Crystals that contain indium and their calculated band gap, maximum zone-centre phonon frequency without LO shift and minimum optical phonon frequency

Listed below are band gap, maximum zone-centre phonon frequency without LO shift and minimum optical phonon frequency for 16 crystals that contain indium. None of the values is measured, since all come from PBE+D3 calculations in SIESTA.

```
crystal	band gap (eV)	max. phonon at Γ, no LO shift (cm⁻¹)	min. optical phonon at Γ (cm⁻¹)
LiInO2 (I4_1/amd)	1.86	533.13	103
Al2InAsP2 (I-4m2)	1.58	421.43	77
In3BP4 (P-43m)	0.52	538.92	69
GaInS2 (R3m)	0.88	325.90	59
InSe (C2/m)	0.73	212.51	50
GaInSe2 (R3m)	0.24	267.92	47
InAgI4 (P2/m)	0.47	153.34	41
AlGaIn2Sb4 (Cm)	0.00	306.09	37
GaInSb2 (R3m)	0.00	208.71	37
GaIn4As2P3 (R3m)	0.00	326.05	32
Al2GaIn2Sb5 (R3m)	0.00	318.61	28
InTe (P6_3/mmc)	0.17	207.19	23
In2SeS (P-6m2)	0.33	273.80	22
InSe (P6_3/mmc)	0.21	227.04	19
Cs2InCuI6 (Fm-3m)	0.00	120.03	-36
In2IBrO2 (P4mm)	0.00	554.45	-73
```

The data show a tendency for the band gap and the minimum optical phonon frequency to move together. A crystal with a larger band gap mostly has a higher minimum optical phonon frequency. One exception concerns In2SeS and AlGaIn2Sb4. Of the two, In2SeS has the larger band gap, at 0.33 eV compared with 0.00 eV. Its minimum optical phonon frequency of 22 cm⁻¹ is nevertheless lower than the 37 cm⁻¹ found for AlGaIn2Sb4. Averaged over the 3 crystals that contain iodine, the minimum optical phonon frequency is -23 cm⁻¹. For the rest of the table the mean is 46 cm⁻¹. Of the crystals listed, LiInO2 has the highest minimum optical phonon frequency, at 103 cm⁻¹. The lowest minimum optical phonon frequency belongs to In2IBrO2, at -73 cm⁻¹.

Band gaps calculated with PBE+D3 are usually smaller than measured ones. A negative value in the phonon table marks an imaginary frequency. Its presence means that this form of the structure is not stable.